# Density and volume per atom for a set of crystals that contain rhenium

Calculations with CP2K 2026.2 at the rev-vdW-DF2 level furnish the density and volume per atom of the 13 crystals that contain rhenium collected in the following table. The column giving the mean atomic mass is derived from the formula, not from the calculations.

\begin{tabular}{lrrrr}
\hline
crystal & structure & density (g/cm³) & volume per atom (Å³) & mean atomic mass (u) \\
\hline
Re4Te5Se3 & Pm & 9.33 & 24.03 & 134.98 \\
ReSeS & P6\_3mc & 8.78 & 18.74 & 99.08 \\
ReWSe2S2 & P-6m2 & 8.64 & 18.97 & 98.69 \\
NbReSe3S & P3m1 & 7.30 & 20.79 & 91.35 \\
ReMoSe2S2 & Cm & 7.30 & 19.11 & 84.04 \\
NbReSe2S2 & Cm & 7.03 & 19.74 & 83.53 \\
ReW2S6 & Cm & 7.79 & 17.68 & 82.92 \\
ReW2MoS8 & P-6m2 & 7.05 & 17.80 & 75.53 \\
ReMo3Se2S6 & P3m1 & 6.21 & 18.37 & 68.70 \\
ReMoS4 & Pm & 6.38 & 17.79 & 68.40 \\
ReWMo2S8 & Pmm2 & 6.29 & 18.00 & 68.20 \\
ReMo2S6 & Cm & 5.97 & 17.62 & 63.39 \\
ReO3 & ReO3 type & 7.35 & 13.23 & 58.55 \\
\hline
\end{tabular}

At 24.03 Å³, the volume per atom of Re4Te5Se3 is the largest in the table, whereas that of ReO3, at 13.23 Å³, is the smallest. In most cases, the crystal with the higher mean atomic mass of a given pair is also the one with the larger volume per atom. Compare ReSeS with NbReSe2S2. With 99.08 u against 83.53 u, ReSeS has a higher mean atomic mass, yet its volume per atom of 18.74 Å³ is smaller than the 19.74 Å³ of NbReSe2S2. The tendency is also broken by ReW2S6 and ReWMo2S8. Of the two, ReW2S6 has the higher mean atomic mass, 82.92 u as against 68.20 u, while its volume per atom (17.68 Å³) is nonetheless smaller than that of ReWMo2S8 (18.00 Å³). If one separates the 7 crystals that contain selenium from the others, the mean volume per atom is 19.96 Å³ in the first group and 17.02 Å³ in the second.